## Calculated maximum gap near the Fermi level and substitution energy for point defects in crystals that contain tellurium

The 10 point defects in crystals that contain tellurium in the table below are compared by their maximum gap near the Fermi level and substitution energy. Every entry is a calculated value, obtained with r2SCAN as implemented in VASP 6.6.1.

\begin{tabular}{lrrrr}
\hline
crystal & crystal structure & defect & max. gap near the Fermi level (eV) & substitution energy (eV) \\
\hline
Ge4Te3Se & Pm & Sb-doped, cell of 32 atoms & 0.324 & 0.9 \\
Ge2SnTe3 & Cm & Sb-doped, cell of 24 atoms & 0.380 & 1.1 \\
AlCuTeS & I2\_12\_12\_1 & Co-doped, cell of 32 atoms & 0.397 & 1.6 \\
ZnAg2GeTe4 & I-4 & Si-doped, cell of 32 atoms & 0.510 & -0.1 \\
Ga2Te5 & I4/m & Pb-doped, cell of 56 atoms & 0.543 & 1.0 \\
MgHgTeSe & R3m & P-doped, cell of 28 atoms & 0.788 & 2.0 \\
Zn4Cd2Te3S3 & Cm & I-doped, cell of 36 atoms & 1.003 & 1.0 \\
BeTeO4 & I-4 & Au-doped, cell of 30 atoms & 1.571 & 7.3 \\
Mg6TeSe3S2 & P3m1 & Br-doped, cell of 48 atoms & 1.949 & 1.9 \\
NaLiGeTeO6 & R3 & Sn-doped, cell of 40 atoms & 3.755 & 0.3 \\
\hline
\end{tabular}

Of all the entries, Au-doped BeTeO4 shows the highest substitution energy and Si-doped ZnAg2GeTe4 the lowest: 7.3 eV against −0.1 eV. In this table, the maximum gap near the Fermi level and the substitution energy show no clear relation to each other. The 4 crystals that contain germanium have a mean substitution energy of 0.6 eV, the others one of 2.5 eV.

The defect energies apply to neutral defects, with atoms exchanged with the pure elements.